Calculated mean nearest-neighbour distance and density of states near the Fermi level for sheets that contain molybdenum

The table lists the mean nearest-neighbour distance and density of states near the Fermi level of 13 sheets that contain molybdenum, calculated with PBEsol in VASP 6.6.1.

```
crystal     mean nearest-neighbour distance (Å)  DOS within 0.2 eV of the Fermi level (states/eV per atom)
VMoSe4                                   2.4738                                                      0.638
VMoS4                                    2.3436                                                      0.529
WMoS6                                    2.2430                                                      0.320
VMoO5                                    1.7175                                                      0.225
WMoSe6                                   2.3795                                                      0.385
TaMoTe4                                  2.7286                                                      0.728
HfNbMoS6                                 2.4409                                                      0.552
VMoTe4                                   2.6641                                                      0.669
HfMo2TeSe5                               2.5624                                                      0.254
PtMoTe2Se2                               2.5491                                                      0.650
WMo3Se12                                 2.3785                                                      0.410
MoSnSe2S2                                2.4686                                                      0.352
HfMoTe2Se2                               2.6280                                                      0.579
```

Crystals with a higher density of states near the Fermi level tend to have a larger mean nearest-neighbour distance as well. The trend does not hold for VMoS4 and HfMo2TeSe5. Although the density of states near the Fermi level of VMoS4 is higher (0.529 states/eV per atom compared with 0.254 states/eV per atom), its mean nearest-neighbour distance is smaller, at 2.3436 Å against 2.5624 Å. The 5 crystals that contain tellurium have a mean density of states near the Fermi level of 0.576 states/eV per atom, compared with 0.426 states/eV per atom for the others.